This report covers 9 crystals that contain germanium. Their densities of states near the Fermi level were obtained from PBE calculations carried out with GPAW 26.7.0. Before these calculations, the structures had already been relaxed with PBEsol. The mean atomic mass is included for reference and is simply worked out from the formula of each crystal.

```
crystal,DOS within 0.2 eV of the Fermi level (states/eV per atom),mean atomic mass (u)
CoNiSiGe (Pmc2_1),0.357,54.6
TiNiSi2Ge2 (C2),0.568,51.3
BeGeSb2 (P3m1),0.153,81.3
ZrNiSiGe (Pmn2_1),0.292,62.7
ZrV3Si2Ge2 (Pm),0.842,55.7
Cu3Ge (P-6m2),0.263,65.8
CoNiGeS4 (Cm),0.458,45.5
Ge2Sn (P3m1),0.053,88.0
CoNiGe2 (Pmn2_1),0.358,65.7
```

A lower mean atomic mass is usually found in the crystals with a higher density of states near the Fermi level, although not in every case. An example that breaks the trend is ZrV3Si2Ge2, which has a higher density of states near the Fermi level than CoNiGeS4 (0.842 states/eV per atom and 0.458 states/eV per atom) but a mean atomic mass that is higher (55.7 u and 45.5 u).